**Bulk modulus and Poisson's ratio of crystals of space group Pc**

The table below lists bulk modulus and Poisson's ratio for 7 crystals of space group Pc, calculated with PET-OMAD-S in UPET 0.3.1.

```
crystal     bulk modulus (GPa)  Poisson's ratio
HfWO4                      242           0.3369
Cd2Sn2AsP3                  59           0.3039
TaNbSb2                    140           0.2984
HfTiS4                      78           0.2919
VMo3C2                     270           0.2846
Ta2AsP                     192           0.2791
Mg2SiGeN4                  162           0.2604
```

In this table the Poisson's ratio and the bulk modulus show no clear relation. Among these crystals the Poisson's ratio is highest for HfWO4 (0.3369) and lowest for Mg2SiGeN4 (0.2604).